Listed below are the formation energy, density and minimum optical phonon frequency of 11 crystals that contain oxygen, as obtained from calculations at the MACE-MPA-0+D3(BJ) level with MACE.

| crystal | structure | formation energy (eV/atom) | density (g/cm³) | min. optical phonon at Γ (cm⁻¹) |
|---|---|---|---|---|
| Al2TeO6 | Cmmm | −2.33 | 5.176 | 131 |
| Ba3HfTi2O9 | Cmmm | −3.41 | 6.833 | −259 |
| PaYO4 | I4_1/amd | −3.96 | 8.215 | 134 |
| AgSbH4O4 | P2/m | −0.98 | 4.667 | −163 |
| Sr2ZrPbO6 | Amm2 | −2.65 | 6.258 | −27 |
| LaZrNO2 | Imma | −2.91 | 6.483 | −43 |
| LaScTa2O8 | Cm | −3.36 | 6.918 | 66 |
| LaAl2BiO6 | R32 | −2.94 | 7.533 | −97 |
| LaAlO3 | cubic perovskite | −3.58 | 6.529 | 139 |
| NbAlO4 | Pnc2 | −2.92 | 4.942 | 132 |
| As4S3O3 | C2 | −0.68 | 3.582 | 27 |

An inverse relation between formation energy and density is apparent. Crystals whose formation energy is higher generally have a lower density, though not in every case. One departure from the trend concerns LaAl2BiO6 and LaAlO3. With −2.94 eV/atom against −3.58 eV/atom, LaAl2BiO6 has the higher formation energy, but its density (7.533 g/cm³) is higher than that of LaAlO3 (6.529 g/cm³). The comparison of Sr2ZrPbO6 with NbAlO4 gives a further exception. With −2.65 eV/atom, the formation energy of Sr2ZrPbO6 is higher than the −2.92 eV/atom of NbAlO4, whereas the density of Sr2ZrPbO6, at 6.258 g/cm³, is higher than that of NbAlO4, at 4.942 g/cm³.

A negative frequency in the phonon table should be read as an imaginary frequency. It signifies that the structure is unstable in this form. Calculations of this kind do not establish whether all of these crystals can be made, and some of them exist only on paper.